## Values of mean nearest-neighbour distances for a set of crystals of space group P-3m1

For 17 crystals of space group P-3m1, I calculated the mean nearest-neighbour distances with SevenNet-l3i5 in SevenNet, and the results are in the table below. Keep in mind that the mean atomic mass comes from the formula, not from the calculations.

```
crystal      mean nearest-neighbour distance (Å)  mean atomic mass (u)
ScAl3O6                                   1.9088                    22
K3NaCr2O8                                 1.9466                    27
Sc3C2F                                    2.2851                    30
ScAl2InO6                                 1.9411                    31
MgMnMo2N4                                 2.1401                    41
LuYAl2O6                                  1.9411                    41
ZnCu2SnO4                                 1.9155                    47
Rb2ZnNiCl6                                2.6519                    51
CaCd2P2                                   2.7159                    65
TaNbC2                                    2.2826                    74
Lu2O3                                     2.2181                    80
Ba2SO                                     2.9318                    81
ZrHf2C3                                   2.3323                    81
Ba8S7O                                    3.0962                    84
CoCu2Ag3Sn6                               2.6722                   102
Cd3Te2Se                                  2.9764                   112
SrSn2Sb2                                  3.0273                   114
```

There is a tendency for a higher mean atomic mass to come with a larger mean nearest-neighbour distance. Against this, ZnCu2SnO4 has a higher mean atomic mass than Sc3C2F (47 u against 30 u), while its mean nearest-neighbour distance is smaller: 1.9155 Å against 2.2851 Å. Take Lu2O3 and Ba2SO. Their mean atomic mass is almost equal (80 u against 81 u), while their mean nearest-neighbour distance differs clearly (2.2181 Å against 2.9318 Å). In terms of mean nearest-neighbour distance, the range runs from 1.9088 Å for ScAl3O6 up to 3.0962 Å for Ba8S7O.